We calculated the substitution energy and change in volume per atom of 11 cobalt-doped crystals with PBEsol as implemented in VASP, and the table that follows reports the values obtained.

```
crystal	crystal structure	defect	substitution energy (eV)	change in volume (%)
Al3CuPt	P3m1	Co-doped, cell of 30 atoms	-1.1	-0.98
CuAuSb2	P-3m1	Co-doped, cell of 36 atoms	-0.4	-0.70
PtIr	Pmmn	Co-doped, cell of 32 atoms	-0.1	-0.84
TaAlFe2	Heusler	Co-doped, cell of 32 atoms	0.2	0.09
Ni3Si	Cu3Au type	Co-doped, cell of 32 atoms	0.4	-0.11
IrRu5	R32	Co-doped, cell of 24 atoms	0.6	-1.11
Cr3Si	Pm-3n	Co-doped, cell of 32 atoms	0.7	-0.20
SiSn	R-3m	Co-doped, cell of 28 atoms	1.4	-1.06
YPt3	Cu3Au type	Co-doped, cell of 32 atoms	1.7	-0.71
AlCuTeS	I2_12_12_1	Co-doped, cell of 32 atoms	1.8	-1.36
Li2TaNbO6	R3	Co-doped, cell of 40 atoms	3.8	-0.23
```

Within the table, Co-doped TaAlFe2 has the largest change in volume per atom, at 0.09 %, while Co-doped AlCuTeS has the smallest, at −1.36 %. Comparing the substitution energy with the change in volume per atom, we find no consistent pattern in these data. For the 3 crystals that contain copper, the mean change in volume per atom is −1.01 %, and for all other crystals in the table it is −0.52 %. The defects are neutral, and their energies refer to atoms exchanged with the pure elements.